Crystals of space group I4/mcm: density and lattice parameter a

Below are the density and lattice parameter a of 8 crystals of space group I4/mcm. They were calculated with PBEsol+D3. The program was SIESTA. The mean atomic mass is fixed by the composition. It was not calculated.

| crystal | density (g/cm³) | a (Å) | mean atomic mass (u) |
|---|---|---|---|
| CsPb2I5 | 6.43 | 8.94 | 147.73 |
| RbPb2I5 | 6.30 | 8.90 | 141.80 |
| CsPb2Br5 | 6.08 | 8.41 | 118.35 |
| CsPb2Cl5 | 5.19 | 8.05 | 90.57 |
| AlTlSe2 | 6.45 | 7.95 | 97.33 |
| GaTlSe2 | 7.14 | 7.92 | 108.01 |
| K3CdH5 | 2.47 | 7.43 | 26.08 |
| K3ZnH5 | 2.14 | 7.30 | 20.86 |

The table shows a tendency. The mean atomic mass mostly grows with the lattice parameter a. Compare CsPb2Cl5 with GaTlSe2. The lattice parameter a is larger for CsPb2Cl5 (8.05 Å against 7.92 Å). The mean atomic mass is lower for CsPb2Cl5 (90.57 u against 108.01 u). This runs against the tendency. No crystal in the table has a lattice parameter a above that of CsPb2I5, which is 8.94 Å. None has a lattice parameter a below that of K3ZnH5, which is 7.30 Å.